Results for crystals of space group Pnc2: lattice parameter a, lattice parameter b and band gap

Calculated values of lattice parameter a, lattice parameter b and band gap for 12 crystals of space group Pnc2 are given below. All runs used PBE in VASP.

| crystal | a (Å) | b (Å) | band gap (eV) |
|---|---|---|---|
| ZrSnO4 | 5.28 | 4.94 | 2.885 |
| TiSiO4 | 4.76 | 4.41 | 2.200 |
| HfSnO4 | 5.27 | 4.89 | 2.782 |
| HfTiO4 | 5.06 | 4.77 | 3.102 |
| VSnO4 | 5.07 | 4.65 | 0.000 |
| SiGeO4 | 4.69 | 4.25 | 2.931 |
| HfGeO4 | 4.97 | 4.80 | 3.035 |
| TiGeO4 | 4.89 | 4.52 | 2.378 |
| SnSiO4 | 4.81 | 4.56 | 2.077 |
| ZrTiO4 | 5.07 | 4.83 | 3.111 |
| GeSnO4 | 5.06 | 4.62 | 1.005 |
| TiSnO4 | 5.10 | 4.70 | 2.829 |

The table showed a tendency for the lattice parameter b to be larger in crystals whose lattice parameter a was larger. VSnO4 and HfGeO4 were one exception. Although VSnO4 had the larger lattice parameter a (5.07 Å, against 4.97 Å for HfGeO4), its lattice parameter b of 4.65 Å was smaller than the 4.80 Å of HfGeO4. Of the crystals in the table, ZrSnO4 had the largest lattice parameter a (5.28 Å) and SiGeO4 the smallest lattice parameter a (4.69 Å).